The formation energy, density and mean nearest-neighbour distance of 18 crystals that contain chromium were computed with PET-OMat-S in UPET. The table collects the results.

```
crystal,formation energy (eV/atom),density (g/cm³),mean nearest-neighbour distance (Å)
CrFeCN (P-6m2),0.04,5.8,1.9163
NbCr2RuC2 (P4mm),0.09,7.9,1.9834
VCrB2 (Amm2),-0.70,6.0,1.9845
TiCrMo2B4 (Amm2),-0.63,7.0,2.0473
CrWN2 (P3m1),-0.43,11.7,2.0892
CrWN2 (Imm2),-0.45,11.7,2.0900
Cr2Cu2C (P4/mmm),0.52,6.9,2.1014
NbCrN2 (Fd-3m),-0.69,7.3,2.1049
Ti2CrCN2 (P-3m1),-1.06,5.5,2.1081
NbCrW2N4 (P3m1),-0.55,11.7,2.1495
Mn2CrNi3P3 (Amm2),-0.56,6.9,2.2645
Cr3Mo3Si2 (R32),-0.27,7.9,2.4236
CrAlCo2 (Heusler),-0.25,7.0,2.4704
Cr2CoPd (P4/mmm),0.12,9.2,2.5094
CrNiSb (half-Heusler),-0.01,7.6,2.5409
MnCrAlSb (P2_1),0.08,6.8,2.5600
ZrCr2 (P6_3/mmc),-0.03,7.2,2.6490
Ti2CrAl12Mo (P4/mmm),-0.31,3.9,2.6958
```

Ti2CrAl12Mo has the largest mean nearest-neighbour distance, at 2.6958 Å, and CrFeCN the smallest, at 1.9163 Å. No clear relation between the formation energy and the mean nearest-neighbour distance is apparent in these data.

The calculations say nothing about whether each of these crystals can be made. Some are known only on paper.